## Lithium vacancies compared by maximum shift of a host atom, defect formation energy and outward shift of the neighbours

The table lists the maximum shift of a host atom, defect formation energy and outward shift of the neighbours of 13 lithium vacancies, all calculated with PET-OMat-S in UPET.

| crystal | crystal structure | defect | max. shift of a host atom (Å) | defect formation energy (eV) | mean outward shift of neighbours (Å) |
|---|---|---|---|---|---|
| Li2GePbS4 | I-42m | Li vacancy, cell of 31 atoms | 0.27 | 3.0 | 0.010 |
| LiGaSe2 | R3m | Li vacancy, cell of 27 atoms | 0.26 | 2.7 | -0.190 |
| Li2TaNbO6 | R3 | Li vacancy (site 2 of 2), cell of 39 atoms | 0.21 | 4.2 | 0.107 |
| LiInSnO4 | Pmc2_1 | Li vacancy, cell of 27 atoms | 0.19 | 4.5 | 0.110 |
| LiHg3 | P6_3/mmc | Li vacancy, cell of 23 atoms | 0.13 | 0.1 | -0.029 |
| LiO | P6_3/mmc | Li vacancy (site 1 of 2), cell of 31 atoms | 0.12 | 3.5 | 0.092 |
| LiIn2Ru | Heusler | Li vacancy, cell of 31 atoms | 0.12 | 0.7 | -0.117 |
| LiSrH3 | cubic perovskite | Li vacancy, cell of 39 atoms | 0.09 | 2.7 | 0.086 |
| LiTiO2 | I4_1/amd | Li vacancy, cell of 31 atoms | 0.08 | 1.5 | 0.054 |
| LiFeP | P4/nmm | Li vacancy, cell of 23 atoms | 0.04 | 1.4 | 0.000 |
| LiMnAs | P4/nmm | Li vacancy, cell of 23 atoms | 0.03 | 0.8 | 0.011 |
| LiFeAs | P4/nmm | Li vacancy, cell of 23 atoms | 0.03 | 1.2 | -0.008 |
| LiAg3 | P6_3/mmc | Li vacancy, +3% biaxial strain in the (0001) plane, cell of 23 atoms | 0.02 | 0.8 | -0.012 |

The outward shift of the neighbours and the defect formation energy mostly go up together in this table. The Li vacancy in LiMnAs and the Li vacancy in LiGaSe2 break the tendency. The outward shift of the neighbours is larger for the Li vacancy in LiMnAs (0.011 Å, against -0.190 Å), while the defect formation energy is lower for the Li vacancy in LiMnAs (0.8 eV, against 2.7 eV). We find the largest outward shift of the neighbours for the Li vacancy in LiInSnO4, at 0.110 Å, and the smallest outward shift of the neighbours for the Li vacancy in LiGaSe2, at -0.190 Å.

These are neutral defects. Their energies use the pure elements as the reservoir for exchanged atoms.